Below, the mean nearest-neighbour distance and band gap are listed for 19 crystals that contain magnesium. These values were obtained from calculations with MS2 in GPAW 26.7.0.

```json
[
  {"crystal": "MgAu", "structure": "CsCl type", "mean nearest-neighbour distance (Å)": 2.8239, "band gap (eV)": 0.0},
  {"crystal": "MgCd2SeS2", "structure": "P3m1", "mean nearest-neighbour distance (Å)": 2.5106, "band gap (eV)": 1.9},
  {"crystal": "LaMg", "structure": "CsCl type", "mean nearest-neighbour distance (Å)": 3.4122, "band gap (eV)": 0.0},
  {"crystal": "MgCdTe2", "structure": "P-3m1", "mean nearest-neighbour distance (Å)": 2.9787, "band gap (eV)": 0.2},
  {"crystal": "MgTe", "structure": "NiAs type", "mean nearest-neighbour distance (Å)": 2.9602, "band gap (eV)": 1.1},
  {"crystal": "LiMg", "structure": "CsCl type", "mean nearest-neighbour distance (Å)": 2.9591, "band gap (eV)": 0.0},
  {"crystal": "LiMg2Au", "structure": "Heusler", "mean nearest-neighbour distance (Å)": 2.8272, "band gap (eV)": 0.0},
  {"crystal": "MgO", "structure": "rock salt", "mean nearest-neighbour distance (Å)": 2.1060, "band gap (eV)": 5.2},
  {"crystal": "Mg4SiGe", "structure": "P4/mmm", "mean nearest-neighbour distance (Å)": 2.7441, "band gap (eV)": 0.3},
  {"crystal": "YMgAuPb", "structure": "F-43m", "mean nearest-neighbour distance (Å)": 3.0940, "band gap (eV)": 0.0},
  {"crystal": "LiMg2Ge", "structure": "F-43m", "mean nearest-neighbour distance (Å)": 2.8958, "band gap (eV)": 0.0},
  {"crystal": "MgHgS2", "structure": "P-4m2", "mean nearest-neighbour distance (Å)": 2.4803, "band gap (eV)": 1.5},
  {"crystal": "MgAg", "structure": "CsCl type", "mean nearest-neighbour distance (Å)": 2.8517, "band gap (eV)": 0.0},
  {"crystal": "MgH2", "structure": "rutile", "mean nearest-neighbour distance (Å)": 1.9231, "band gap (eV)": 4.3},
  {"crystal": "MgSiAs2", "structure": "I-42d", "mean nearest-neighbour distance (Å)": 2.4249, "band gap (eV)": 1.6},
  {"crystal": "MgGa6Pd", "structure": "P4/mmm", "mean nearest-neighbour distance (Å)": 2.5970, "band gap (eV)": 0.0},
  {"crystal": "CaMgAsBr", "structure": "Pmm2", "mean nearest-neighbour distance (Å)": 2.6877, "band gap (eV)": 1.5},
  {"crystal": "MgPd", "structure": "CsCl type", "mean nearest-neighbour distance (Å)": 2.7306, "band gap (eV)": 0.0},
  {"crystal": "MgCdSeS", "structure": "R3m", "mean nearest-neighbour distance (Å)": 2.4992, "band gap (eV)": 2.1}
]
```

Where the band gap is larger, the mean nearest-neighbour distance is mostly smaller. Against this tendency, MgTe has a larger band gap than MgGa6Pd (1.1 eV against 0.0 eV) and still a larger mean nearest-neighbour distance (2.9602 Å against 2.5970 Å). MgCdTe2 and MgAu also depart from the tendency. Of the two, the larger band gap belongs to MgCdTe2 (0.2 eV versus 0.0 eV), whereas the mean nearest-neighbour distance of MgCdTe2, 2.9787 Å, is larger than the 2.8239 Å of MgAu. The largest mean nearest-neighbour distance in the table is found for LaMg (3.4122 Å), and the smallest for MgH2 (1.9231 Å).